### Values of maximum shift of a host atom and gap between filled and empty levels in point defects in crystals that contain silicon

The table below lists the maximum shift of a host atom and gap between filled and empty levels of 8 point defects in crystals that contain silicon, all calculated with GFN1-xTB in tblite 0.8.0.

\begin{tabular}{lrrrr}
\hline
crystal & crystal structure & defect & max. shift of a host atom (Å) & gap between filled and empty levels (eV) \\
\hline
Si4SnC5 & P3m1 & C vacancy (site 2 of 5), cell of 39 atoms & 0.53 & 0.000 \\
SiGe6 & R-3m & Ge vacancy (site 5 of 6), cell of 55 atoms & 2.33 & 0.000 \\
SiGe7 & P3m1 & Ge vacancy (site 1 of 7), cell of 31 atoms & 0.13 & 0.000 \\
SiGe5 & Imm2 & Ge vacancy (next to 4 Ge), +1\% biaxial strain in the (001) plane, cell of 29 atoms & 0.19 & 0.000 \\
Si2GeSnC4 & Pm & C vacancy (next to 1 Ge, 1 Si and 2 Sn), cell of 31 atoms & 0.27 & 0.338 \\
HfSi2N4 & R3m & Si-on-Hf antisite (4-fold site), cell of 28 atoms & 0.19 & 1.401 \\
Si5SnC6 & P3m1 & Sn-on-Si antisite (site 4 of 5), cell of 48 atoms & 0.18 & 1.696 \\
Si3SnC4 & P-43m & Sn-on-Si antisite, cell of 64 atoms & 0.20 & 2.046 \\
\hline
\end{tabular}

The mean gap between filled and empty levels is 0.085 eV among the 4 entries that contain germanium and 1.286 eV among those that do not. Knowing the maximum shift of a host atom of a crystal in this set says little about its gap between filled and empty levels.